We calculated the Debye temperature, Poisson's ratio and minimum direct gap of 6 crystals of space group Imma with PBE, using VASP 6.6.1, and collected the results in the table below.

\begin{tabular}{lrrr}
\hline
crystal & elastic Debye temperature (K) & Poisson's ratio & minimum direct gap (eV) \\
\hline
Mg2SnO4 & 558 & 0.2787 & 2.5 \\
SnSeS & 235 & 0.2378 & 0.4 \\
MgGa2O4 & 631 & 0.2758 & 2.4 \\
TiSnO3 & 512 & 0.2940 & 0.7 \\
BaSrCl2F2 & 250 & 0.3108 & 5.7 \\
Cd2SnO4 & 331 & 0.3495 & 0.2 \\
\hline
\end{tabular}

In this set, the Debye temperature and the Poisson's ratio seem to vary independently of each other. Cd2SnO4 has the highest Poisson's ratio in the table, at 0.3495. SnSeS has the lowest Poisson's ratio, at 0.2378.